**Overview of electron affinity, band gap and ionisation energy in films with (110) faces**

Values of electron affinity, band gap and ionisation energy were calculated for 6 films with (110) faces using r2SCAN in the unnamed plane-wave code and are tabulated here.

```
crystal       crystal structure              film  electron affinity (eV)  band gap (eV)  ionisation energy (eV)
SiO2(110)                C222_1             4.4 Å                     2.3          6.435                     8.8
SnO2(110)                  Pbcn             3.7 Å                     5.7          2.283                     8.0
TiO2(110)              P4_2/mnm            13.0 Å                     5.2          2.484                     7.7
InP(110)            zinc blende            10.4 Å                     4.0          1.391                     5.4
HgZnTe2(110)              I-42d            11.1 Å                     3.9          1.311                     5.3
SiGe(110)           zinc blende  15.7 Å, H-capped                     3.4          1.096                     4.5
```

In general, a higher ionisation energy goes with a larger band gap in this table. Compare SnO2(110) and TiO2(110): the ionisation energy is 8.0 eV for SnO2(110) and 7.7 eV for TiO2(110), so SnO2(110) has the higher ionisation energy. Its band gap is nevertheless smaller, at 2.283 eV against 2.484 eV.